We use UPET with PET-OMat-S to calculate the mean nearest-neighbour distance and surface energy of 18 films with (110) faces. The table shows the results.

| crystal | crystal structure | film | mean nearest-neighbour distance (Å) | surface energy (J/m²) |
|---|---|---|---|---|
| Pb3TeSe2(110) | I4/mmm | 12.5 Å | 2.951 | 0.10 |
| In(110) | bcc | 10.8 Å | 3.254 | 0.27 |
| Cs2PdPt2Se4(110) | Fmmm | 11.4 Å | 2.706 | 0.62 |
| YCu(110) | CsCl type | 14.5 Å | 2.855 | 0.89 |
| AlPt(110) | CsCl type | 10.8 Å | 2.614 | 0.95 |
| MnPtSb(110) | half-Heusler | 8.8 Å | 2.621 | 0.98 |
| HfTi2CN2(110) | I4/mmm | 4.4 Å | 2.089 | 1.27 |
| Mn2AlGa(110) | Pmmm | 13.0 Å | 2.609 | 1.41 |
| AlNi2Cu(110) | Pmm2 | 4.2 Å | 2.447 | 1.48 |
| HfCo(110) | CsCl type | 13.4 Å | 2.655 | 1.52 |
| WSiGe(110) | P4/mmm | 6.9 Å | 2.589 | 1.74 |
| AlFe2Si(110) | Heusler | 3.9 Å | 2.447 | 1.83 |
| AlFeCoNi(110) | P4mm | 6.1 Å | 2.409 | 1.83 |
| TiAlNiRu(110) | P4mm | 4.3 Å | 2.460 | 1.87 |
| GeN2(110) | Pa-3 | 5.0 Å | 1.559 | 1.93 |
| MgO(110) | rock salt | 11.9 Å | 2.071 | 2.16 |
| TiTaRu2(110) | P4/mmm | 8.8 Å | 2.636 | 2.23 |
| FeNi(110) | P4/mmm | 5.3 Å | 2.479 | 2.49 |

- The highest surface energy we find is that of FeNi(110), 2.49 J/m², and the lowest surface energy is that of Pb3TeSe2(110), 0.10 J/m².
- Most crystals follow one pattern here: the larger the mean nearest-neighbour distance, the lower the surface energy.
- The trend breaks for TiTaRu2(110) and HfTi2CN2(110). Although the mean nearest-neighbour distance of TiTaRu2(110) is larger (2.636 Å, compared with 2.089 Å for HfTi2CN2(110)), the surface energy of TiTaRu2(110) is higher (2.23 J/m², compared with 1.27 J/m²).